The formation energy and mean nearest-neighbour distance of crystals that contain nickel

Using GAM in VASP 6.6.1, we obtain the formation energy and mean nearest-neighbour distance of 9 crystals that contain nickel. The table below lists the results.

| crystal | structure | formation energy (eV/atom) | mean nearest-neighbour distance (Å) |
|---|---|---|---|
| Sr2NiCuSb2 | P-6m2 | -0.3208 | 2.89 |
| Zr6In2Ni | P-62m | -0.2223 | 2.88 |
| Zr6Ga2Ni | P-62m | -0.4254 | 2.81 |
| Zr6NiGe2 | P-62m | -0.5133 | 2.78 |
| Sr2NiCuP2 | P-6m2 | -0.4442 | 2.61 |
| InNi6Sn | P-6m2 | -0.2370 | 2.58 |
| La2NiO4 | I4/mmm | -2.2489 | 2.16 |
| Y2NiO4 | I4/mmm | -2.1144 | 2.04 |
| Lu2NiO4 | I4/mmm | -2.0070 | 2.03 |

The mean nearest-neighbour distance is largest for Sr2NiCuSb2, at 2.89 Å, and smallest for Lu2NiO4, at 2.03 Å. In most cases, a crystal with a higher formation energy also has a larger mean nearest-neighbour distance. An exception is InNi6Sn: its formation energy of -0.2370 eV/atom is higher than that of Zr6Ga2Ni (-0.4254 eV/atom), while its mean nearest-neighbour distance of 2.58 Å is smaller than that of Zr6Ga2Ni (2.81 Å). The same happens for Lu2NiO4 and La2NiO4. Here Lu2NiO4 has the higher formation energy of the two, -2.0070 eV/atom against -2.2489 eV/atom for La2NiO4, and yet its mean nearest-neighbour distance is smaller, at 2.03 Å compared with 2.16 Å.